With RPBE in VASP, the volumes per atom were calculated for 7 crystals of space group P6/mmm. The table collects the results. Mean atomic masses are derived from the formulas and do not come from the calculations.

```
crystal  volume per atom (Å³)  mean atomic mass (u)
C                        9.40                 12.01
Na                      39.74                 22.99
ZrNi3                   16.82                 66.83
Ru                      14.33                101.07
Pd                      16.12                106.42
In                      29.24                114.82
Re                      15.33                186.21
```

Knowing the volume per atom of a crystal here says little about its mean atomic mass. The largest volume per atom in the table belongs to Na, at 39.74 Å³, and the smallest to C, at 9.40 Å³.